We start with 12 crystals that contain aluminium. Their density, mean nearest-neighbour distance and band gap were calculated with PBEsol in VASP, and the table shows the results. Unlike the other columns, the mean atomic mass needs no calculation of this kind, since it is fixed by the formula.

```
crystal	mean atomic mass (u)	density (g/cm³)	mean nearest-neighbour distance (Å)	band gap (eV)
YAl2Ga3N6 (P3m1)	36.3	5.022	1.948	2.1
AlGaCu2O4 (P-3m1)	36.0	5.726	1.875	1.4
NbAlPb2O6 (Amm2)	63.0	8.609	2.044	1.3
Al2InBP4 (Pmm2)	37.9	3.333	2.197	0.5
Al2In2SbAs3 (Pmm2)	78.8	4.864	2.544	0.4
AlGaIn2S6 (P-6m2)	51.9	4.171	2.429	0.3
Sr3NbAlO7 (I4mm)	41.2	5.266	2.072	0.2
Al6Fe (Cmcm)	31.1	3.501	2.478	0.0
Al9Ni2Pt (P4/mmm)	46.3	5.409	2.672	0.0
Y2Mn2AlSb (Amm2)	72.7	5.936	2.736	0.0
Ti2AlCo2Ir (Amm2)	72.1	9.130	2.522	0.0
AlCd (R-3m)	69.7	6.097	2.948	0.0
```

In mean nearest-neighbour distance, NbAlPb2O6 and Sr3NbAlO7 hardly differ (2.044 Å and 2.072 Å). In band gap, on the other hand, they are clearly different (1.3 eV and 0.2 eV). A larger mean nearest-neighbour distance and a smaller band gap tend to go together in these crystals, even if not every crystal fits the pattern. One exception is worth pointing out: Al2In2SbAs3 has a larger mean nearest-neighbour distance than Sr3NbAlO7 (2.544 Å against 2.072 Å), but its band gap is larger, 0.4 eV compared with 0.2 eV. The 3 crystals that contain gallium have a mean band gap of 1.3 eV, while the rest average 0.3 eV.